This table gives refractive indices for 8 crystals that contain chlorine. None of these values are measured. They come from r2SCAN+D3(BJ) calculations carried out in the unnamed code. Keep in mind that the mean atomic mass is taken from the formula and is not an outcome of the calculations.

```
crystal       structure  long-wavelength refractive index  mean atomic mass (u)
AsCl5            P2_1/c                             1.715                  42.0
NbCl5            P2_1/c                             1.798                  45.0
SrClF            P4/nmm                             1.667                  47.4
CdCl2         CdI2 type                             1.808                  61.1
CdCl2              R-3m                             1.806                  61.1
AgCl        zinc blende                             1.888                  71.7
LaScBr4Cl2           Pm                             1.983                  71.8
Ag4BrCl3          P-43m                             1.922                  77.2
```

Looking at the refractive index column, the largest value is 1.983 for LaScBr4Cl2 and the smallest is 1.667 for SrClF. Crystals with a higher refractive index mostly have a higher mean atomic mass as well, though this is a tendency and not a strict rule.

AsCl5 and SrClF go against this trend. AsCl5 has the higher refractive index of the two (1.715 against 1.667), yet its mean atomic mass (42.0 u) is lower than that of SrClF (47.4 u). NbCl5 and CdCl2 (CdI2 type) have nearly the same refractive index (1.798 and 1.808) but clearly different mean atomic masses: 45.0 u and 61.1 u.